**Distance to the site's neighbours and change in volume per atom in a set of tungsten-doped crystals**

Calculations with PET-OMAD-S, performed in UPET 0.3.1, provide the distance to the site's neighbours and change in volume per atom of the 12 tungsten-doped crystals tabulated below.

```
crystal,crystal structure,defect,mean distance to neighbours (Å),change in volume (%)
Ti3TaSi4,Pmmm,"W-doped, cell of 32 atoms",2.748,0.03
HfTiSi4,F222,"W-doped, cell of 36 atoms",2.669,-1.65
HfTaC2,R-3m,"W-doped, cell of 28 atoms",2.225,-0.54
HfTi3Si4,Pm,"W-doped, cell of 32 atoms",2.612,-1.50
TaNbP2,Pmm2,"W-doped, cell of 32 atoms",2.488,-0.57
Li2HfMoO6,R3,"W-doped, cell of 40 atoms",1.927,0.11
Cu3BiSe4,I-42m,"W-doped, cell of 32 atoms",2.380,-2.06
TiTaAl6,P4/mmm,"W-doped, cell of 32 atoms",2.796,-0.87
Sc6InCd,P-6m2,"W-doped, cell of 24 atoms",3.054,-2.17
Ti2Pd3Si2,R3m,"W-doped, cell of 28 atoms",2.931,0.37
TiTaSi4,Amm2,"W-doped, cell of 30 atoms",2.673,-0.59
KNbO3,Amm2,"W-doped, cell of 30 atoms",1.940,-2.10
```

The change in volume per atom and the distance to the site's neighbours do not appear to be related in any systematic way for these crystals. The largest change in volume per atom in the table belongs to W-doped Ti2Pd3Si2 (0.37 %), whereas the smallest change in volume per atom is found for W-doped Sc6InCd (-2.17 %).